### Calculated formation energy, density of states near the Fermi level and volume per atom for crystals of space group R3m that contain nitrogen

This file holds formation energy, density of states near the Fermi level and volume per atom for 9 crystals of space group R3m that contain nitrogen. The values come from LDA calculations run in VASP.

| crystal | formation energy (eV/atom) | DOS within 0.2 eV of the Fermi level (states/eV per atom) | volume per atom (Å³) |
|---|---|---|---|
| Al2In2Sb3N | 0.0502 | 0.224 | 25.985 |
| Al2Ga3As2N3 | -0.4496 | 0.185 | 14.701 |
| TaMoN | -0.7620 | 0.582 | 12.291 |
| TiMoCN | -0.9792 | 0.386 | 9.642 |
| TiNbCN | -1.3364 | 0.334 | 10.036 |
| HfTaCN | -1.3737 | 0.286 | 11.050 |
| HfNbCN | -1.3786 | 0.320 | 11.076 |
| Hf2NbCr2N5 | -1.3960 | 0.469 | 9.765 |
| HfTi4CN4 | -1.9368 | 0.357 | 9.663 |

The largest volume per atom belongs to Al2In2Sb3N (25.985 Å³). The smallest volume per atom belongs to TiMoCN (9.642 Å³). Crystals with a higher formation energy mostly have a larger volume per atom as well. There are exceptions.

One exception is TiMoCN. It has a higher formation energy than HfNbCN (-0.9792 eV/atom against -1.3786 eV/atom), but its volume per atom is smaller (9.642 Å³ against 11.076 Å³). The 5 crystals that contain carbon have a mean volume per atom of 10.293 Å³. The others have a mean of 15.686 Å³. Whether a crystal can be made is not shown by these calculations. Some entries are known only in theory.